This table holds calculated values of Debye temperature, shear modulus and volume per atom for 11 crystals of space group P2/m. The calculations used PET-OMAD-S and were run in UPET.

\begin{tabular}{lrrr}
\hline
crystal & elastic Debye temperature (K) & shear modulus (GPa) & volume per atom (Å³) \\
\hline
YGa5N6 & 575.70 & 100 & 10.275 \\
YAl2InN4 & 671.13 & 122 & 10.799 \\
Sc2AlInN4 & 699.80 & 121 & 10.841 \\
Zr2TiN3 & 662.81 & 136 & 11.019 \\
Y2ScAlN4 & 655.58 & 109 & 12.053 \\
Cu5Pt & 314.72 & 55 & 12.084 \\
NbMo3 & 377.78 & 80 & 15.801 \\
Ta5Nb & 168.86 & 26 & 17.654 \\
Au3PtSn4 & 184.65 & 28 & 21.725 \\
CuAu3Sn2Sb2 & 175.57 & 23 & 21.783 \\
CsKPtC2 & 201.99 & 16 & 25.967 \\
\hline
\end{tabular}

The Debye temperature spans from 168.86 K for Ta5Nb to 699.80 K for Sc2AlInN4. As the Debye temperature grows, the shear modulus tends to grow with it, though not in every case. Compare Sc2AlInN4 and Zr2TiN3: the Debye temperature is 699.80 K for Sc2AlInN4 and 662.81 K for Zr2TiN3, while the shear modulus is 121 GPa and 136 GPa. Against the tendency, the shear modulus of Sc2AlInN4 is lower. Another exception appears for CsKPtC2 and Ta5Nb. The Debye temperature of CsKPtC2 is higher (201.99 K against 168.86 K), while its shear modulus of 16 GPa is lower than the 26 GPa of Ta5Nb.